Using SIESTA 5.4.2 with PBE, we obtained the outward shift of the neighbours, defect formation energy and maximum shift of a host atom of 7 point defects in crystals that contain lead, listed in the table below.

| crystal | crystal structure | defect | mean outward shift of neighbours (Å) | defect formation energy (eV) | max. shift of a host atom (Å) |
|---|---|---|---|---|---|
| YAuPb | half-Heusler | Au-on-Y antisite, cell of 24 atoms | -0.005 | 3.4 | 0.0 |
| PbS | rock salt | S vacancy, cell of 31 atoms | -0.062 | 1.0 | 0.1 |
| PbIF | – | I vacancy, sheet, cell of 23 atoms | 0.003 | 2.9 | 0.1 |
| PbSb2O6 | P-31m | Pb-on-Sb antisite, cell of 27 atoms | 0.156 | 3.1 | 0.2 |
| SiGe2Pb3 | P3m1 | Ge-on-Pb antisite (next to 1 Ge and 3 Si), cell of 24 atoms | -0.193 | -0.2 | 0.2 |
| CaPbF4 | R-3m | Ca vacancy, −1% biaxial strain in the (0001) plane, cell of 23 atoms | 0.407 | 11.3 | 0.5 |
| CdPb5TeS5 | Cm | Pb vacancy (site 5 of 5), cell of 23 atoms | 0.194 | 2.0 | 0.8 |

The outward shift of the neighbours is largest for the Ca vacancy in CaPbF4 at 0.407 Å and smallest for the Ge-on-Pb antisite in SiGe2Pb3 at -0.193 Å. The table shows a tendency for the outward shift of the neighbours to rise along with the defect formation energy. Compare the Au-on-Y antisite in YAuPb and the Pb vacancy in CdPb5TeS5: the defect formation energy is 3.4 eV for the Au-on-Y antisite in YAuPb and 2.0 eV for the Pb vacancy in CdPb5TeS5, while the outward shift of the neighbours is -0.005 Å and 0.194 Å. Against the tendency, the outward shift of the neighbours of the Au-on-Y antisite in YAuPb is smaller.